The formation energy, longitudinal speed of sound and Poisson's ratio of crystals that contain titanium from calculation

For 12 crystals that contain titanium, the formation energy, longitudinal speed of sound and Poisson's ratio listed in the table are results of calculations carried out with UPET at the PET-OMAD-S level.

```
crystal     structure  formation energy (eV/atom)  longitudinal speed of sound (km/s)  Poisson's ratio
ScTi2N3          Immm                       -2.01                               9.389           0.1939
HfTi2NbN4       P-6m2                       -1.74                               7.176           0.2672
HfTi3CN          Amm2                       -1.07                               6.914           0.2234
TiMoN          P2_1/c                       -1.01                               6.746           0.3142
TiNbAlC         P-6m2                       -0.69                               7.309           0.2097
Ti5Pt3Si8          Pm                       -0.68                               5.183           0.3529
TiOs        CsCl type                       -0.68                               5.338           0.2821
Ti3WSi5Ge3         P2                       -0.51                               6.613           0.2081
TiNbAl6          C2/m                       -0.41                               7.451           0.1806
TiCdP2            R3m                       -0.23                               3.823           0.3413
TiTaRuW         F-43m                       -0.11                               4.902           0.3400
TiTa             Cmmm                        0.05                               3.724           0.4419
```

At one end of the range of formation energies stands TiTa with 0.05 eV/atom, at the other ScTi2N3 with -2.01 eV/atom. In most of these crystals a higher formation energy is matched by a lower longitudinal speed of sound, although this holds as a tendency rather than a rule. One pair that goes against it is TiNbAl6 and TiMoN. Although TiNbAl6 has the higher formation energy, -0.41 eV/atom compared with -1.01 eV/atom, its longitudinal speed of sound of 7.451 km/s is higher than the 6.746 km/s of TiMoN. Those 4 crystals in the table that contain nitrogen show a mean formation energy of -1.46 eV/atom, the rest one of -0.41 eV/atom.